Using GPAW 26.7.0 with PBE+D3(BJ), we calculated the layer spacing and mean nearest-neighbour distance of 7 sheets that contain tellurium. Here are the numbers.

```
crystal,form,layer spacing (Å),mean nearest-neighbour distance (Å)
PtTeS,3 layers,5.434,2.56
WTeS,"turned 180°, S over W",6.470,2.52
TaTeSe,3 layers,6.536,2.66
GaTlTeSe,"turned 180°, Te over Se",9.117,2.65
ScSbTeSe2,"parallel, Te over a deeper Se",9.614,2.80
Bi3SbTe4Se2,2 layers,9.903,2.98
InSbTeSe2,"parallel, Te over Se",10.374,2.84
```

Crystals with a larger mean nearest-neighbour distance tend to have a larger layer spacing as well, though not in every case. For PtTeS against WTeS it works the other way: the larger mean nearest-neighbour distance belongs to PtTeS (2.56 Å against 2.52 Å), but the layer spacing of PtTeS is smaller (5.434 Å against 6.470 Å).

A good pair to compare is TaTeSe and GaTlTeSe. Their mean nearest-neighbour distances are close, at 2.66 Å and 2.65 Å, while their layer spacings are well apart, at 6.536 Å and 9.117 Å. If we take only the 3 crystals that contain antimony, the mean layer spacing is 9.964 Å. For the rest it is 6.889 Å.